**Values of electron affinity, band gap and ionisation energy in a set of films with (11-20) faces**

Below are RPBE values of electron affinity, band gap and ionisation energy for 19 films with (11-20) faces, all calculated with VASP. Crystal structures were taken from earlier PBEsol relaxations.

| crystal | crystal structure | film | electron affinity (eV) | band gap (eV) | ionisation energy (eV) |
|---|---|---|---|---|---|
| AlGaBi2(11-20) | P3m1 | 8.9 Å | 3.6 | 0.66 | 4.299 |
| SnPb2Se3(11-20) | P-3m1 | 8.5 Å | 3.5 | 0.81 | 4.303 |
| MgTiAu2Ge2(11-20) | R3m | 4.3 Å | 4.1 | 0.23 | 4.366 |
| Ge3Sn(11-20) | R3m | 8.3 Å, H-capped | 3.6 | 0.84 | 4.407 |
| SiGeSn2(11-20) | R3m | 8.6 Å, H-capped | 3.5 | 1.02 | 4.481 |
| Pb5Te2Se2S(11-20) | R3m | 8.8 Å | 3.5 | 1.08 | 4.606 |
| CdPbSe2(11-20) | R-3m | 8.3 Å | 3.6 | 1.13 | 4.713 |
| GaBAs2(11-20) | R3m | 7.4 Å | 4.3 | 0.65 | 4.901 |
| GaInSb2(11-20) | P3m1 | 4.5 Å | 3.6 | 1.33 | 4.934 |
| CdSnAs2(11-20) | R-3m | 4.0 Å | 3.7 | 1.21 | 4.952 |
| GaBP2(11-20) | P3m1 | 7.0 Å | 4.1 | 0.95 | 5.075 |
| AlBSbAs(11-20) | R3m | 3.8 Å | 3.9 | 1.29 | 5.186 |
| InN(11-20) | wurtzite | 3.5 Å | 4.2 | 1.11 | 5.264 |
| CuAgBr2(11-20) | R3m | 8.1 Å | 4.0 | 1.24 | 5.274 |
| ZnHgSeS(11-20) | P3m1 | 10.1 Å | 4.2 | 1.18 | 5.401 |
| Al2AsP(11-20) | R3m | 9.9 Å | 4.5 | 0.88 | 5.416 |
| AlIn2P2N(11-20) | P3m1 | 3.8 Å | 3.6 | 1.89 | 5.466 |
| Al2InAsP2(11-20) | P3m1 | 4.0 Å | 3.6 | 2.03 | 5.609 |
| Zn2SeS(11-20) | R3m | 7.8 Å | 3.4 | 2.35 | 5.758 |

A higher ionisation energy mostly goes with a larger band gap, though not in every case. Exceptions exist. One is Al2AsP(11-20), whose ionisation energy of 5.416 eV is higher than the 4.934 eV of GaInSb2(11-20), while its band gap of 0.88 eV is smaller than the 1.33 eV of GaInSb2(11-20). A mean band gap of 1.59 eV holds for the 4 crystals that contain indium, compared with 1.03 eV for the remaining ones.